**Lattice parameters c for a set of crystals of the NiAs type that contain sulfur**

The table lists the lattice parameters c of 10 crystals of the NiAs type that contain sulfur, calculated with PET-MAD-S 1.6 in UPET 0.3.1. The column of mean atomic mass is taken from the formula alone.

```
crystal	c (Å)	mean atomic mass (u)
LuS	6.8144	104
SnS	7.1123	75
CdS	6.4815	72
PdS	5.7898	69
NbS	6.6817	62
GeS	6.5935	52
GaS	6.4344	51
ZnS	5.9161	49
NiS	5.2893	45
TiS	6.4024	40
```

- At the extremes of lattice parameter c stand SnS with 7.1123 Å and NiS with 5.2893 Å.
- In most pairs of crystals, the one with the higher mean atomic mass also has the larger lattice parameter c.
- Compare PdS and GaS: the mean atomic mass is 69 u against 51 u, so higher for PdS, but the lattice parameter c of PdS, 5.7898 Å, is smaller than the 6.4344 Å of GaS.